The volume per atom, lattice parameter b and band gap listed here for 6 crystals of space group Imm2 that contain phosphorus are calculated values. We obtained them with PBE in ABINIT.

```
crystal    volume per atom (Å³)  b (Å)  band gap (eV)
GaIn2AsP2                  25.6  4.168           0.15
Ga2InAsP2                  23.6  4.055           0.45
Ga2SbAsP2                  25.0  4.053           0.00
AlGaInP3                   22.6  3.999           1.34
AlGa2AsP2                  21.8  3.951           1.42
NbVP2                      14.7  3.287           0.00
```

As a rule, the lattice parameter b is larger where the volume per atom is larger. This is a tendency, not a strict law. Ga2SbAsP2 and Ga2InAsP2 go against this tendency. Ga2SbAsP2 has the larger volume per atom of the two (25.0 Å³ against 23.6 Å³), yet its lattice parameter b (4.053 Å) is smaller than that of Ga2InAsP2 (4.055 Å). The largest lattice parameter b here is that of GaIn2AsP2, 4.168 Å, and the smallest is that of NbVP2, 3.287 Å. The mean lattice parameter b is 4.074 Å among the 3 crystals that contain indium and 3.764 Å among the others.

Band gaps calculated with PBE are usually smaller than measured ones.